# Crystals that contain oxygen: band gaps from calculations

For 12 crystals that contain oxygen we calculated the band gaps with PBEsol in FLEUR, and the table collects the results. We took the structures as relaxed with PBE and did not relax them again. The mean atomic mass is just the formula's atomic masses averaged, so it is not an output of the calculations.

| crystal | structure | mean atomic mass (u) | band gap (eV) |
|---|---|---|---|
| LaLu2BiO6 | P-3m1 | 79.4 | 1.22 |
| LaCuSeO | P4/nmm | 74.4 | 1.40 |
| AlRuBi2O6 | R3 | 64.2 | 0.00 |
| CdSn2O5 | Cmcm | 53.7 | 0.34 |
| LuScO3 | P3m1 | 53.6 | 3.45 |
| IrMoO6 | P4/mmm | 48.0 | 0.00 |
| SrCu3Ru4O12 | Im-3 | 43.7 | 0.00 |
| ZrO2 | P4_2/nmc | 41.1 | 3.96 |
| ZrO2 | P2_1/c | 41.1 | 3.56 |
| YAl3O6 | R3 | 26.6 | 4.84 |
| BeNiO2 | P3m1 | 24.9 | 0.00 |
| MgVO3 | cubic perovskite | 24.6 | 0.00 |

Sorting by band gap tells you little about the mean atomic mass. The two don't follow each other in any obvious way in this set.